The table lists the ionisation energy, band gap and electron affinity of 7 films with (010) faces, calculated with PBE in CP2K. Structures: relaxed with PBEsol before these calculations.

```
crystal         crystal structure              film  ionisation energy (eV)  band gap (eV)  electron affinity (eV)
NbGaO4(010)                  Cmmm            13.4 Å                    7.33           1.88                   5.448
Ge3Te2S(010)                   Cm             6.1 Å                    4.64           0.52                   4.123
Ge4TeSeS2(010)                 Cm             4.0 Å                    5.06           1.03                   4.029
SiGe(010)                    Ama2  11.1 Å, H-capped                    4.83           1.15                   3.683
MgZnO2(010)                    Cm             6.5 Å                    5.68           2.17                   3.517
Mg5Se2S3(010)                  Cm             6.1 Å                    5.94           2.81                   3.130
ZrHfO4(010)                P2_1/m             5.2 Å                    5.47           3.07                   2.397
```

The band gap mostly falls as the electron affinity rises: a larger electron affinity tends to come with a smaller band gap. NbGaO4(010) goes against this: its electron affinity is larger than that of Ge4TeSeS2(010) (5.448 eV against 4.029 eV), yet its band gap is larger (1.88 eV against 1.03 eV).